## Calculated change in volume per atom and distance to the site's neighbours of point defects in crystals that contain nitrogen

Calculations with PET-OMat-S+D3(BJ), carried out in UPET, gave the change in volume per atom and distance to the site's neighbours of 11 point defects in crystals that contain nitrogen shown in the table.

```
crystal     crystal structure                                                                defect  change in volume (%)  mean distance to neighbours (Å)
ScAlInN3                 P3m1                                                               8.33% O                 0.173                            2.285
GaIn2N3                    Cm                                                                25% Pb                 4.377                            2.247
Mg2GeSnN4                  Pc                                                               6.25% C                 0.982                            2.091
LiH2N                P4_2/ncm                                                                25% Mn                 6.915                            2.297
Sc4Al2GaN7               I4mm                                                               7.14% C                 0.766                            2.197
ScAl4InN6                  Cm                                                              8.33% Cd                 2.937                            2.195
MgGeN2                 Pna2_1                                             B-doped, cell of 32 atoms                -3.076                            1.631
Al2GaIn3N6                 Cm                                             C-doped, cell of 48 atoms                 0.592                            2.051
ZnSiN2                    R3m  Al-doped, +0.8% biaxial strain in the (0001) plane, cell of 28 atoms                -0.907                            1.868
NaYZnN2                  I4mm                                            Al-doped, cell of 25 atoms                 0.075                            1.762
ScInN2                   Pmm2                                                               8.33% C                 0.880                            2.296
```

The change in volume per atom was largest for LiH2N with 25% Mn (6.915 %) and smallest for B-doped MgGeN2 (-3.076 %). The distance to the site's neighbours tended to be larger where the change in volume per atom was larger, with some exceptions. For Mg2GeSnN4 with 6.25% C and ScAlInN3 with 8.33% O, the relation was reversed: Mg2GeSnN4 with 6.25% C had the larger change in volume per atom (0.982 %, compared with 0.173 %), yet its distance to the site's neighbours (2.091 Å) was smaller than that of ScAlInN3 with 8.33% O (2.285 Å).